The table gives band gap, electron affinity and ionisation energy of 8 films that contain fluorine. These are calculated values, obtained with LDA in GPAW. The input structures had already been relaxed using r2SCAN.

```
crystal         crystal structure    film  band gap (eV)  electron affinity (eV)  ionisation energy (eV)
CaF2(111)                fluorite  18.8 Å            6.7                   1.671                     8.4
K2SiF6(110)                 Fm-3m   5.7 Å            6.6                   1.687                     8.3
PbF2(001)                    Pnma   7.6 Å            4.3                   2.240                     6.5
Ca2SF2(10-11)               P-3m1   9.0 Å            1.1                   1.486                     2.6
BeF2(0001)                 P3_121  10.6 Å            6.6                   2.630                     9.2
RbAsF6(11-20)                 R-3  11.4 Å            5.3                   4.151                     9.4
RbNaF2(110)                P4/mmm  13.2 Å            4.5                   1.349                     5.9
Cs2PtH3F3(110)               Fmm2  12.4 Å            2.3                   3.332                     5.6
```

The band gap of CaF2(111) is the largest in the set (6.7 eV). The band gap of Ca2SF2(10-11) is the smallest (1.1 eV). Sorting by band gap roughly sorts by ionisation energy too. A larger band gap mostly means a higher ionisation energy. CaF2(111) and RbAsF6(11-20) go against this. CaF2(111) has the larger band gap (6.7 eV against 5.3 eV), yet its ionisation energy is lower: 8.4 eV against 9.4 eV.